The following table contains calculated values of the minimum direct gap, bulk modulus, Debye temperature and Poisson's ratio for 12 crystals of space group Immm. The calculations were carried out in the unnamed code with r2SCAN.

\begin{tabular}{lrrrr}
\hline
crystal & minimum direct gap (eV) & bulk modulus (GPa) & elastic Debye temperature (K) & Poisson's ratio \\
\hline
YSc4N5 & 0.890 & 200.83 & 824.5 & 0.19 \\
Sc4GaN5 & 1.230 & 214.30 & 817.0 & 0.22 \\
Sc2Se3 & 1.573 & 52.07 & 319.4 & 0.22 \\
Ti2GeSnO8 & 2.017 & 225.99 & 693.9 & 0.28 \\
In2Se3 & 0.576 & 42.48 & 230.3 & 0.25 \\
Sc4AlN5 & 1.180 & 219.78 & 925.6 & 0.20 \\
Lu2Se3 & 2.205 & 49.30 & 230.9 & 0.24 \\
Sc4InN5 & 1.214 & 207.05 & 770.1 & 0.21 \\
Hf3TiO8 & 3.039 & 227.06 & 528.8 & 0.29 \\
Li2PtO2 & 2.471 & 102.62 & 380.0 & 0.30 \\
Y2AlN3 & 1.609 & 180.29 & 602.8 & 0.27 \\
Sc2InN3 & 2.082 & 202.68 & 694.2 & 0.23 \\
\hline
\end{tabular}

- The smallest minimum direct gap is obtained for In2Se3, with 0.576 eV, and the largest for Hf3TiO8, with 3.039 eV.
- As a rule, the crystals with the higher Poisson's ratio are also those with the larger minimum direct gap.
- In2Se3 and Sc4GaN5 run against this tendency. Although In2Se3 has the higher Poisson's ratio (0.25, compared with 0.22 for Sc4GaN5), its minimum direct gap of 0.576 eV is smaller than the 1.230 eV of Sc4GaN5.
- Another deviation is observed for Ti2GeSnO8 relative to Lu2Se3. The Poisson's ratio of Ti2GeSnO8 is higher (0.28 versus 0.24), whereas the minimum direct gap of Ti2GeSnO8, at 2.017 eV, is smaller than that of Lu2Se3, at 2.205 eV.